### Maximum zone-centre phonon frequency without LO shift, minimum direct gap, density and lattice thermal conductivity at 300 K of crystals of three elements

The maximum zone-centre phonon frequency without LO shift, minimum direct gap, density and lattice thermal conductivity at 300 K shown for these 8 crystals of three elements come from PBEsol calculations run in the unnamed code.

```
crystal   structure  max. phonon at Γ, no LO shift (cm⁻¹)  minimum direct gap (eV)  density (g/cm³)  lattice thermal conductivity at 300 K (W/(m K))
InTlTe2      I4/mcm                                   182                     0.39            7.574                                              0.5
Cd4Te3Se      P-4m2                                   169                     0.52            5.808                                              4.6
Zn2CdTe3       P3m1                                   195                     0.82            5.790                                              4.7
PtSnS4         Imma                                   339                     0.97            5.580                                             14.4
MgZn3Te4       P3m1                                   281                     1.28            5.197                                              9.5
CdZnS2       Pmn2_1                                   322                     1.42            4.610                                              9.9
AlGa4P5         R3m                                   450                     1.73            3.791                                             53.6
Mg2SnO4        Pbam                                   675                     2.91            4.917                                              9.3
```

The density ranges from 3.791 g/cm³ for AlGa4P5 to 7.574 g/cm³ for InTlTe2. A larger minimum direct gap mostly goes with a lower density. Mg2SnO4 has a larger minimum direct gap than CdZnS2 (2.91 eV against 1.42 eV). Its density, at 4.917 g/cm³, is nevertheless higher than the 4.610 g/cm³ of CdZnS2. A mean density of 6.092 g/cm³ holds for the 4 crystals that contain tellurium, and one of 4.724 g/cm³ for the others.